Calculations with MACE-MPA-0+D3(BJ) in MACE gave the density and maximum zone-centre phonon frequency without LO shift for 10 crystals of space group I-42m, which are tabulated below. These results did not indicate whether all listed crystals are accessible in practice, and some of them have been described only on paper.

```json
[
  {"crystal": "AlCd2AuTe4", "density (g/cm³)": 6.162, "max. phonon at Γ, no LO shift (cm⁻¹)": 283.30},
  {"crystal": "Cu2HgGeS4", "density (g/cm³)": 5.580, "max. phonon at Γ, no LO shift (cm⁻¹)": 350.84},
  {"crystal": "BaCaSn2O6", "density (g/cm³)": 6.259, "max. phonon at Γ, no LO shift (cm⁻¹)": 719.19},
  {"crystal": "SrAl2SnO6", "density (g/cm³)": 5.664, "max. phonon at Γ, no LO shift (cm⁻¹)": 731.89},
  {"crystal": "SrZrAl2O6", "density (g/cm³)": 5.334, "max. phonon at Γ, no LO shift (cm⁻¹)": 753.56},
  {"crystal": "YAl2BiO6", "density (g/cm³)": 7.049, "max. phonon at Γ, no LO shift (cm⁻¹)": 760.06},
  {"crystal": "KYHf2O6", "density (g/cm³)": 7.327, "max. phonon at Γ, no LO shift (cm⁻¹)": 765.70},
  {"crystal": "KLaHf2O6", "density (g/cm³)": 7.718, "max. phonon at Γ, no LO shift (cm⁻¹)": 768.67},
  {"crystal": "BaCaHf2O6", "density (g/cm³)": 7.610, "max. phonon at Γ, no LO shift (cm⁻¹)": 787.89},
  {"crystal": "LuYAl2O6", "density (g/cm³)": 6.946, "max. phonon at Γ, no LO shift (cm⁻¹)": 812.69}
]
```

A higher density was, as a rule, accompanied by a higher maximum zone-centre phonon frequency without LO shift. The tendency did not hold for AlCd2AuTe4 compared with SrZrAl2O6: with a higher density (6.162 g/cm³ against 5.334 g/cm³), AlCd2AuTe4 had a lower maximum zone-centre phonon frequency without LO shift, 283.30 cm⁻¹ against 753.56 cm⁻¹.